**Table of films with (001) faces that contain germanium with their computed ionisation energy, electron affinity and minimum direct gap**

Let's start with the table. It holds the ionisation energy, electron affinity and minimum direct gap of 11 films with (001) faces that contain germanium, all computed with HSE06@PBE in GPAW 26.7.0. We took the structures as relaxed with PBE and did not relax them again.

```
crystal         crystal structure                    film  ionisation energy (eV)  electron affinity (eV)  minimum direct gap (eV)
Hf2Ge3O10(001)                  –  7 Å, Hf at the surface                   5.136                     2.1                     3.02
SrCaGe(001)                  Pnma                  18.4 Å                   2.661                     2.2                     0.45
Si3Ge(001)                   C2/m         6.7 Å, H-capped                   5.635                     3.2                     2.59
Si2Ge(001)                   C2/c         6.5 Å, H-capped                   5.041                     3.3                     1.89
ZrGeO4(001)                I4_1/a                   5.3 Å                   8.692                     3.4                     5.46
SiGe2(001)                   Cmcm         6.6 Å, H-capped                   4.888                     3.5                     1.38
Ge(001)                  P4_32_12         8.9 Å, H-capped                   5.377                     3.6                     1.85
Ga2Ge2O7(001)                C2/c                  13.9 Å                   8.737                     4.3                     4.47
Al4GeO8(001)                 C2/m                   7.6 Å                   7.929                     4.5                     3.41
GeO2(001)                P4_32_12                   7.3 Å                   9.488                     5.8                     3.72
GeSnO4(001)                P2_1/c                   7.7 Å                   8.626                     5.8                     2.80
```

As a rough pattern, crystals with a higher ionisation energy also tend to have a larger electron affinity, though not every pair follows it. Si3Ge(001) and SiGe2(001) go against the trend. Si3Ge(001) has the higher ionisation energy of the two (5.635 eV versus 4.888 eV), but its electron affinity of 3.2 eV is smaller than the 3.5 eV we get for SiGe2(001). Ga2Ge2O7(001) (8.737 eV) and GeSnO4(001) (8.626 eV) are close in ionisation energy. In electron affinity they are clearly apart, at 4.3 eV and 5.8 eV.